I ran PBEsol calculations in VASP for 11 point defects in crystals that contain silicon, and the table gives the maximum gap near the Fermi level and defect formation energy that came out of them.

```
crystal    crystal structure                                                                   defect  max. gap near the Fermi level (eV)  defect formation energy (eV)
Si2Ge5                  C2/m                                         O interstitial, cell of 29 atoms                                 0.3                          -2.2
Si5Ge9                   R3m                        Si-on-Ge antisite (site 7 of 9), cell of 42 atoms                                 0.4                           0.0
SiGe7                   C2/m                        Si-on-Ge antisite (site 5 of 5), cell of 32 atoms                                 0.2                           0.0
Si5Ge6Sn                  Cm                        Sn-on-Ge antisite (site 5 of 6), cell of 36 atoms                                 0.3                           0.3
Hf3Si3N8                  R3                                         H interstitial, cell of 29 atoms                                 2.7                           1.2
SiGeO4                  P2_1                                         O interstitial, cell of 25 atoms                                 3.4                           1.7
Si2P2S                Cmc2_1                                             Si vacancy, cell of 29 atoms                                 0.4                           3.0
ZnSiN2                  P3m1  Zn vacancy, −0.75% biaxial strain in the (0001) plane, cell of 35 atoms                                 0.9                           3.1
SiGeSn2O8                 Pm                                O vacancy (site 2 of 8), cell of 47 atoms                                 1.0                           4.7
Si2N2O                Cmc2_1                                              O vacancy, cell of 29 atoms                                 4.3                           5.6
SiO2                P4_2/mnm                                         C interstitial, cell of 25 atoms                                 2.1                           9.3
```

Crystals with a larger maximum gap near the Fermi level mostly have a higher defect formation energy as well. Compare the H interstitial in Hf3Si3N8 with the Zn vacancy in ZnSiN2. Although the H interstitial in Hf3Si3N8 has the larger maximum gap near the Fermi level, 2.7 eV against 0.9 eV, its defect formation energy of 1.2 eV is lower than that of the Zn vacancy in ZnSiN2, 3.1 eV. Of all the crystals here, the O vacancy in Si2N2O has the largest maximum gap near the Fermi level (4.3 eV), while the Si-on-Ge antisite in SiGe7 has the smallest (0.2 eV). The mean maximum gap near the Fermi level is 2.7 eV for the 4 crystals that contain oxygen and 0.7 eV for all other crystals here.

The defect energies assume that atoms are exchanged with the pure elements, and the defects carry no charge.